**The density and volume per atom of crystals that contain nickel**

Using VASP 6.6.1 at the OFR2 level, we calculated the density and volume per atom of 13 crystals that contain nickel. The table summarizes the results.

```
crystal     structure  density (g/cm³)  volume per atom (Å³)
LiCoNiGe        F-43m              7.6                  10.8
NiPtSiGe       Pmn2_1             10.4                  14.2
Mg2NiO3          Immm              4.7                   9.1
Ni3Ru      Cu3Au type             10.3                  11.2
NiSi             Pnma              6.1                  11.9
NiSn        NiAs type              8.8                  16.8
Al2Ni          I4/mcm              4.6                  13.5
Ni3Si      Cu3Au type              8.2                  10.4
NiPtSi2        Pmn2_1              9.5                  13.5
CoNiRuSi6        P3m1              5.3                  13.4
NiRu5           P-6m2             12.0                  13.0
NiTeSe           P3m1              7.4                  19.8
MnNi3      Cu3Au type              8.8                  10.9
```

The largest volume per atom belongs to NiTeSe (19.8 Å³), the smallest to Mg2NiO3 (9.1 Å³). Knowing the volume per atom of a crystal in this table says little about its density. Density is obtained as mean atomic mass over volume per atom. Expressing mass in u and volume in Å³, the factor 1.6605 converts the ratio to g/cm³. Although NiPtSi2 and CoNiRuSi6 share almost the same volume per atom (13.5 Å³, 13.4 Å³), their densities differ clearly, at 9.5 g/cm³ and 5.3 g/cm³.